Below are 10 crystals of four elements with their mean nearest-neighbour distance and effective electron mass. The values were calculated with TPSS, using VASP. For completeness: the mean atomic mass is derived from the formula alone.

| crystal | mean nearest-neighbour distance (Å) | electron mass (mₑ) | mean atomic mass (u) |
|---|---|---|---|
| Cs2SrV4O12 (P4/mmm) | 1.9151 | 2.47 | 39.4 |
| Zr2HfTiO8 (P1) | 2.0320 | 2.68 | 44.7 |
| Sc2GaInO6 (R3) | 2.0321 | 0.37 | 37.0 |
| BaCaTi2O6 (Amm2) | 2.0618 | 0.65 | 36.9 |
| ZrIn2PbO6 (R32) | 2.1009 | 0.85 | 62.4 |
| Sr2MgTeO6 (Fm-3m) | 2.1197 | 0.36 | 42.3 |
| Ba3ZrTi2O9 (Amm2) | 2.1220 | 0.80 | 49.5 |
| ScTaPb2O6 (Fm-3m) | 2.1822 | 0.27 | 73.6 |
| KLaSn2O6 (P4/mmm) | 2.1980 | 0.21 | 51.1 |
| YSc2GaN4 (R-3m) | 2.2578 | 0.31 | 38.1 |

On the whole, the effective electron mass is smaller where the mean nearest-neighbour distance is larger. An exception is ZrIn2PbO6: its mean nearest-neighbour distance is larger than that of Sc2GaInO6 (2.1009 Å against 2.0321 Å), yet its effective electron mass is larger (0.85 mₑ against 0.37 mₑ). For the 3 crystals that contain scandium, the effective electron mass averages 0.32 mₑ. The remaining crystals average 1.15 mₑ.